Films with (111) faces: density of states near the Fermi level and work function

Below are 10 films with (111) faces. For each, density of states near the Fermi level and work function were calculated with r2SCAN+rVV10, using VASP. The crystal structures were relaxed beforehand with PBEsol, a different method.

```
crystal        crystal structure                     film  DOS within 0.2 eV of the Fermi level (states/eV per atom)  work function (eV)
Rb2WCl6(111)               Fm-3m                   22.7 Å                                                      1.224               4.088
Fe3Pd(111)            Cu3Au type                    4.2 Å                                                      1.074               4.654
AgPt3(111)            Cu3Au type                    6.8 Å                                                      1.040               5.486
ZnPt3(111)            Cu3Au type                   11.2 Å                                                      0.837               5.265
Fe3Ge(111)            Cu3Au type                    8.3 Å                                                      0.688               4.723
AlFe3(111)            Cu3Au type                   10.4 Å                                                      0.584               4.860
W(111)                       bcc                   10.0 Å                                                      0.583               4.369
NiCu3(111)            Cu3Au type                    8.2 Å                                                      0.464               4.941
Ga3Au2Sb(111)                  –  14 Å, Sb at the surface                                                      0.321               4.426
LaB6(111)                  Pm-3m                    9.5 Å                                                      0.077               4.107
```

No clear link between the density of states near the Fermi level and the work function appears here. The work function is largest for AgPt3(111) (5.486 eV) and smallest for Rb2WCl6(111) (4.088 eV).